Values of Poisson's ratio and longitudinal speed of sound for crystals of three elements

The Poisson's ratio and longitudinal speed of sound shown here for 9 crystals of three elements come from PET-OMAD-S calculations run in UPET.

| crystal | structure | Poisson's ratio | longitudinal speed of sound (km/s) |
|---|---|---|---|
| YPd2Pb | Heusler | 0.38 | 3.6 |
| Cu2IBr | P-4m2 | 0.37 | 3.5 |
| Pd4Te5Se3 | R3 | 0.37 | 3.8 |
| Sr2Nb2O7 | C2/m | 0.37 | 5.3 |
| Pd6Si2Ge | P-6 | 0.36 | 5.1 |
| ScPdSb | half-Heusler | 0.31 | 4.7 |
| TiSiC2 | P6_3mc | 0.31 | 8.9 |
| InB3N4 | P-43m | 0.26 | 9.5 |
| Ta2VB6 | R-3m | 0.18 | 7.2 |

There is a general tendency here: the Poisson's ratio is mostly lower where the longitudinal speed of sound is higher. Compare Sr2Nb2O7 with ScPdSb. Although the longitudinal speed of sound of Sr2Nb2O7 is higher (5.3 km/s against 4.7 km/s), its Poisson's ratio is higher, at 0.37 against 0.31.

Among these, YPd2Pb has the highest Poisson's ratio (0.38) and Ta2VB6 has the lowest Poisson's ratio (0.18). For the 4 crystals that contain palladium, the mean Poisson's ratio comes to 0.35. The remaining crystals average 0.30.